**Band gaps for a set of crystals of space group Cm**

The table below lists the band gaps of 9 crystals of space group Cm, as calculated with LDA in GPAW. All structures used here were previously relaxed with r2SCAN. While the other quantities are calculated, the mean atomic mass is fixed by the chemical formula.

```
crystal	band gap (eV)	mean atomic mass (u)
Pt3W2Ge	0.00	170.92
Si3Pb5C2	0.00	114.43
Ge2Bi2Se5	0.29	106.45
Zn2TeS	0.38	72.60
Si2Ge9Sn	0.00	69.05
AlIn2AsP2	0.70	65.58
VAlMoGe3	0.00	65.29
ZrSi2GeO8	3.65	29.00
Al2SiGeO7	3.60	24.24
```

- The 4 crystals that contain silicon have a mean band gap of 1.81 eV, against 0.27 eV for the remaining entries.
- Taken as a whole, the data suggest that a higher mean atomic mass is usually accompanied by a smaller band gap.
- Zn2TeS and VAlMoGe3 illustrate that the relation is not strict: Zn2TeS has the higher mean atomic mass of the two (72.60 u against 65.29 u), yet the larger band gap (0.38 eV against 0.00 eV).
- Ge2Bi2Se5 is a further exception when compared with Si2Ge9Sn. Its mean atomic mass is higher (106.45 u, compared with 69.05 u for Si2Ge9Sn), whereas its band gap is larger (0.29 eV, compared with 0.00 eV).